Ionisation energy, electron affinity and band gap of films with (11-20) faces

Using vdW-DF2 in SIESTA, the ionisation energy, electron affinity and band gap were calculated for 11 films with (11-20) faces, and the results are tabulated below. Before the calculations, the structures were relaxed using PBEsol.

```
crystal            crystal structure   film  ionisation energy (eV)  electron affinity (eV)  band gap (eV)
AlGaInN3(11-20)                 P3m1  9.8 Å                     5.6                    4.51            1.1
AlIn4Sb5(11-20)                  R3m  9.1 Å                     4.7                    3.87            0.8
CsKBr2(11-20)                  P-3m1  7.1 Å                     5.3                    1.50            3.8
GaInN2(11-20)                   P3m1  6.7 Å                     5.8                    4.85            0.9
Al3SbAs2(11-20)                 P3m1  4.1 Å                     5.5                    3.54            1.9
Al2Ga2InP5(11-20)                R3m  5.9 Å                     5.6                    4.89            0.7
Mn2SeS(11-20)                   P3m1  4.0 Å                     5.0                    4.77            0.2
ZnCd2HgO4(11-20)                P3m1  3.5 Å                     5.5                    4.21            1.3
GaInSbAs(11-20)                  R3m  8.6 Å                     4.8                    4.01            0.8
Sc3C2F(11-20)                  P-3m1  9.9 Å                     3.0                    2.50            0.5
CsNiCl3(11-20)              P6_3/mmc  7.1 Å                     5.5                    4.24            1.2
```

The ionisation energy of GaInN2(11-20) is the highest in the table, at 5.8 eV, and that of Sc3C2F(11-20) the lowest, at 3.0 eV. Where the electron affinity is larger, the ionisation energy is mostly higher too. AlIn4Sb5(11-20) and CsKBr2(11-20) run against this: AlIn4Sb5(11-20) has the larger electron affinity (3.87 eV against 1.50 eV), yet its ionisation energy is lower, 4.7 eV against 5.3 eV.